Below you'll find 12 crystals of space group Amm2 with their density of states near the Fermi level, mean nearest-neighbour distance and density. These are calculated values. The method was PBEsol, run in VASP 6.6.1. The mean atomic mass is simply taken from the composition.

| crystal | DOS within 0.2 eV of the Fermi level (states/eV per atom) | mean atomic mass (u) | mean nearest-neighbour distance (Å) | density (g/cm³) |
|---|---|---|---|---|
| ZrCoSi4 | 0.5 | 43.7 | 2.4553 | 5.2 |
| ZrNbSi4 | 0.4 | 49.4 | 2.5392 | 5.3 |
| VCrB2 | 0.6 | 31.1 | 1.9735 | 6.1 |
| InCuSn2O6 | 0.3 | 51.2 | 2.0135 | 6.3 |
| TaCuS3 | 0.4 | 68.1 | 2.3281 | 6.6 |
| NiPdSi | 0.3 | 64.4 | 2.3394 | 8.5 |
| HfPtSi4 | 0.5 | 81.0 | 2.5817 | 9.0 |
| LaNbCoAu | 0.9 | 121.9 | 2.6353 | 10.0 |
| Al2W2BC | 0.3 | 74.1 | 2.1285 | 10.8 |
| Ni4CuAuSn2 | 0.6 | 91.6 | 2.5646 | 11.2 |
| CuAu | 0.3 | 130.3 | 2.5995 | 14.3 |
| TaNbW | 0.9 | 152.6 | 2.7737 | 15.1 |

Crystals with a higher mean atomic mass mostly have a higher density as well. It is a tendency, not a strict rule. ZrCoSi4 is one case that doesn't fit. Its mean atomic mass of 43.7 u is higher than the 31.1 u of VCrB2. Its density of 5.2 g/cm³ is lower than the 6.1 g/cm³ of VCrB2. ZrCoSi4 has the heavier atoms, yet it is the less dense of the two. Its atoms take up more room. The volume per atom is 13.919 Å³ for ZrCoSi4 and 8.486 Å³ for VCrB2. Density is mean atomic mass over volume per atom, so the larger volume decides it.